### Minimum direct gap, ionisation energy and electron affinity of films with (10-10) faces

For 8 films with (10-10) faces, I calculated minimum direct gap, ionisation energy and electron affinity with TPSS in VASP, and the table collects them. The crystal structures had been relaxed with PBEsol before these calculations.

| crystal | crystal structure | film | minimum direct gap (eV) | ionisation energy (eV) | electron affinity (eV) |
|---|---|---|---|---|---|
| SiGe3(10-10) | P6_3mc | 13.7 Å, H-capped | 0.7 | 4.40 | 3.711 |
| AlN(10-10) | wurtzite | 10.8 Å | 2.9 | 5.64 | 2.821 |
| GaN(10-10) | – | 8 Å, Ga at the surface | 1.7 | 5.60 | 3.912 |
| Mg2ZnO3(10-10) | P-3m1 | 10.4 Å | 0.2 | 3.87 | 3.685 |
| Pb3SeS2(10-10) | P-3m1 | 3.7 Å | 0.9 | 4.26 | 3.404 |
| BP(10-10) | wurtzite | 11.0 Å | 1.5 | 4.97 | 4.404 |
| Ga2InN3(10-10) | – | 8 Å, In at the surface | 0.3 | 4.65 | 4.321 |
| BaCl2(10-10) | P-62m | 20.8 Å | 4.8 | 6.90 | 2.068 |

Crystals with a larger minimum direct gap mostly have a higher ionisation energy as well, though not in every case. An exception shows up with Pb3SeS2(10-10), whose minimum direct gap of 0.9 eV is larger than that of Ga2InN3(10-10) (0.3 eV). Its ionisation energy, 4.26 eV, is nonetheless lower than the 4.65 eV of Ga2InN3(10-10).